# Sheets that contain selenium and their ionisation energy and band gap

The table below lists the ionisation energy and band gap of 11 sheets that contain selenium, calculated with PBE+rVV10L in VASP. All structures had first been relaxed with a separate method, PBE+D3(BJ).

| crystal | form | ionisation energy (eV) | band gap (eV) |
|---|---|---|---|
| WTeSe | 4 layers | 4.117 | 0.60 |
| PtSeS | 3 layers | 5.018 | 0.21 |
| PtSe2 | parallel, Se over Pt | 5.166 | 0.61 |
| As2Se3 | 2 layers | 5.208 | 0.75 |
| GaSe | 4 layers | 5.247 | 1.09 |
| PtSnSe4 | 2 layers | 5.370 | 0.53 |
| ZrSe2 | 4 layers | 5.489 | 0.16 |
| Bi2TeSe2 | turned 180°, Se over Bi | 5.528 | 0.75 |
| Bi2Se3 | 2 layers | 5.596 | 0.48 |
| HfSeS | 4 layers | 5.697 | 0.57 |
| SnSe2 | 4 layers | 5.884 | 0.55 |

Among these crystals, ZrSe2 has the smallest band gap (0.16 eV) and GaSe the largest (1.09 eV). In this table, ionisation energy and band gap show no clear relation. With 5.489 eV and 5.528 eV, ZrSe2 and Bi2TeSe2 are close in ionisation energy, yet their band gap is quite different, 0.16 eV and 0.75 eV.